Films that contain selenium compared by mean nearest-neighbour distance, surface energy and band gap

For this comparison I took 14 films that contain selenium and calculated their mean nearest-neighbour distance, surface energy and band gap with PBE, using the unnamed code.

| crystal | crystal structure | film | mean nearest-neighbour distance (Å) | surface energy (J/m²) | band gap (eV) |
|---|---|---|---|---|---|
| LiInSe2(010) | Pna2_1 | 17.1 Å | 2.5611 | 0.3 | 1.7 |
| ZnCd3Se2S2(010) | Cm | 6.3 Å | 2.4552 | 0.3 | 1.7 |
| SnPbSe2(11-20) | R-3m | 4.3 Å | 2.7929 | 0.1 | 1.3 |
| Pb2SeS(110) | P4mm | 12.3 Å | 2.8040 | 0.1 | 1.2 |
| CdSe(11-20) | NiAs type | 8.1 Å | 2.7744 | 0.1 | 1.0 |
| MnZn4Se5(11-20) | R3m | 8.2 Å | 2.4368 | 0.3 | 0.8 |
| Sn4PbTe4Se(110) | I4mm | 6.4 Å | 2.9251 | 0.1 | 0.6 |
| SnSeS(110) | Imma | 10.8 Å | 2.5958 | 0.2 | 0.6 |
| MgZnSe2(110) | P4/mmm | 10.9 Å | 2.6020 | 0.2 | 0.0 |
| AgSe(110) | zinc blende | 10.5 Å | 2.5422 | 0.2 | 0.0 |
| TiSe(001) | Pnma | 15.7 Å | 2.5420 | 1.1 | 0.0 |
| ZnNiSe2(11-20) | R-3m | 7.2 Å | 2.4246 | 0.5 | 0.0 |
| Cu2TeSe(11-20) | P-6m2 | 4.1 Å | 2.4927 | 0.1 | 0.0 |
| PdSe2(100) | Pbca | 9.5 Å | 2.4757 | 0.2 | 0.0 |

I see a general tendency for the surface energy to be lower when the mean nearest-neighbour distance is larger. It is a tendency, not a law. The rule does not hold for MgZnSe2(110) compared with Cu2TeSe(11-20). Its mean nearest-neighbour distance is larger (2.6020 Å versus 2.4927 Å), but its surface energy is higher (0.2 J/m² versus 0.1 J/m²). Sn4PbTe4Se(110) has the largest mean nearest-neighbour distance here (2.9251 Å), while ZnNiSe2(11-20) sits at the other end with 2.4246 Å. The mean nearest-neighbour distance barely separates LiInSe2(010) (2.5611 Å) from TiSe(001) (2.5420 Å). The surface energy does, at 0.3 J/m² against 1.1 J/m².